This page collects the calculated elastic constant C44 and elastic constant C13 of 10 crystals that contain potassium, obtained with MACE-MPA-0 in MACE.

```
crystal    structure  C44 (GPa)  C13 (GPa)
RbKCd2O3        R-3m        0.8         -1
KNaH2         P4/mmm       13.6          9
KLiNbBiO6         R3        1.4         13
K2TiSb2S6        P-3        8.0         14
KNaAu2        P4/mmm       14.1         15
KFe2BiAs        I4mm       14.8         20
KAgO             R3m        9.5         28
KFe2Sb2       I4/mmm       25.5         36
KLaCr2O6      P4/mmm       76.2        101
KGdCo2O6      P4/mmm       86.0        124
```

- Crystals with a higher elastic constant C13 mostly have a higher elastic constant C44 as well.
- Compare K2TiSb2S6 and KNaH2: the elastic constant C13 of K2TiSb2S6 is higher (14 GPa against 9 GPa), but its elastic constant C44 is lower (8.0 GPa against 13.6 GPa).
- KGdCo2O6 has the highest elastic constant C13 in the table, 124 GPa, and RbKCd2O3 the lowest elastic constant C13, -1 GPa.